Below are the work function and density of states near the Fermi level of 11 films with (100) faces, as calculated using rVV10 in VASP 6.6.1. The crystal structures were relaxed beforehand with PBE.

| crystal | crystal structure | film | work function (eV) | DOS within 0.2 eV of the Fermi level (states/eV per atom) |
|---|---|---|---|---|
| NiRu5(100) | Pmn2_1 | 8.1 Å | 4.785 | 1.55 |
| WMo(100) | Cmmm | 6.3 Å | 4.358 | 1.29 |
| LaMnSi(100) | P4/nmm | 8.0 Å | 3.176 | 1.11 |
| Mn2FeGe(100) | Ama2 | 8.3 Å | 4.796 | 1.03 |
| VCo2NiSi2(100) | Pmn2_1 | 3.6 Å | 4.762 | 0.88 |
| ScZr3Si4(100) | Imm2 | 9.5 Å | 4.171 | 0.72 |
| TiSi(100) | Pnma | 9.8 Å | 3.250 | 0.61 |
| HfSi2(100) | Fddd | 6.3 Å | 4.019 | 0.57 |
| HfSi(100) | Pnma | 13.8 Å | 3.243 | 0.53 |
| Hf3NbN4(100) | C2/m | 15.5 Å | 4.319 | 0.42 |
| Ti3SeO5(100) | – | 14 Å, Se at the surface | 5.642 | 0.34 |

For this set of crystals, knowing the density of states near the Fermi level gives little guide to the work function. For the 3 entries that contain hafnium, the mean density of states near the Fermi level is 0.51 states/eV per atom. The remaining entries have a mean of 0.94 states/eV per atom. The highest density of states near the Fermi level belongs to NiRu5(100) (1.55 states/eV per atom) and the lowest to Ti3SeO5(100) (0.34 states/eV per atom).